We calculated the band gaps of 10 crystals that contain lanthanum. The method was PBE, and the program was Quantum ESPRESSO. The results fill the table below. The structures themselves were not relaxed here. That was done before, with PBEsol. The mean atomic mass is not a calculated result. It follows directly from each formula.

| crystal | band gap (eV) | mean atomic mass (u) |
|---|---|---|
| La2AlRuO6 (I4/m) | 0.000 | 50.2 |
| LaZnNi2 (P6_3/mmc) | 0.000 | 80.4 |
| LaIrP (I4_1md) | 0.000 | 120.7 |
| LaPt5 (P6/mmm) | 0.000 | 185.7 |
| CaLaSn5Pb (Pmmm) | 0.000 | 122.5 |
| LaSc2S4Br (P4/mmm) | 0.750 | 54.6 |
| La8Te3SO8 (P4/mmm) | 2.023 | 82.7 |
| La2GaInO6 (R3) | 3.308 | 55.8 |
| LaAlO3 (cubic perovskite) | 3.547 | 42.8 |
| NaLaO2 (R-3m) | 4.063 | 48.5 |

The band gap and the mean atomic mass tend to move in opposite directions. Where the band gap is larger, the mean atomic mass is usually lower. The tendency does not hold for La8Te3SO8 and La2AlRuO6. With 2.023 eV against 0.000 eV, La8Te3SO8 has the larger band gap, but with 82.7 u against 50.2 u, its mean atomic mass is higher. The 5 crystals that contain oxygen have a mean band gap of 2.588 eV. The others average 0.150 eV. PBE tends to give band gaps that are smaller than the measured values.